The volume per atom and density of crystals of space group I4mm that contain oxygen

For each of 13 crystals of space group I4mm that contain oxygen, the table gives the volume per atom and density, computed with PET-OMAD-S using the UPET 0.3.1 code.

```
crystal	volume per atom (Å³)	density (g/cm³)
BaSrTi2O6	12.3	5.645
ZrTiPb2O6	13.3	8.096
WMo2TeO12	14.0	5.160
BaZr2PbO6	14.6	7.105
Mo2TeSO12	14.9	3.788
TiWO5	17.4	4.255
WMoO5	17.5	4.886
ScBiTeO2	17.7	7.744
NbWO5	18.3	4.623
TaNbO5	18.8	4.459
HfWO5	19.2	5.473
ZrWO5	19.5	4.326
BaBiBrO2	22.0	6.909
```

The density spans the range from 3.788 g/cm³ for Mo2TeSO12 to 8.096 g/cm³ for ZrTiPb2O6. Knowing the volume per atom of a crystal in this table tells one little about its density. The density of a crystal is its mean atomic mass divided by its volume per atom. With the mass in u and the volume in Å³, a factor of 1.6605 converts the result to g/cm³. The series TiWO5 4.255 g/cm³, ZrWO5 4.326 g/cm³, HfWO5 5.473 g/cm³ shows the density increasing steadily as one element is swapped for the next one down its group.